**Table of formation energy, minimum direct gap and density for crystals of space group P4_2/nmc**

Here we look at 9 crystals of space group P4_2/nmc. The table shows their formation energy, minimum direct gap and density. We calculated these values with r2SCAN, using VASP.

| crystal | formation energy (eV/atom) | minimum direct gap (eV) | density (g/cm³) |
|---|---|---|---|
| HfO2 | -3.88 | 5.368 | 10.66 |
| Pb2OF2 | -2.14 | 3.396 | 8.28 |
| SnO2 | -1.72 | 1.783 | 7.29 |
| ZrO2 | -3.78 | 4.676 | 6.04 |
| ZrSe2 | -1.29 | 0.844 | 5.71 |
| Zn3As2 | -0.22 | 0.224 | 5.66 |
| TiO2 | -3.25 | 2.923 | 4.50 |
| ZrS2 | -1.58 | 1.229 | 4.13 |
| Mg3As2 | -0.78 | 1.702 | 3.13 |

There is a tendency in the table. Crystals with a larger minimum direct gap generally show a lower formation energy. It holds for most crystals, but not necessarily for all. Not every crystal follows this trend. Compare Pb2OF2 with TiO2. Pb2OF2 has the larger minimum direct gap of the two, 3.396 eV against 2.923 eV. Yet its formation energy is higher, -2.14 eV/atom against -3.25 eV/atom.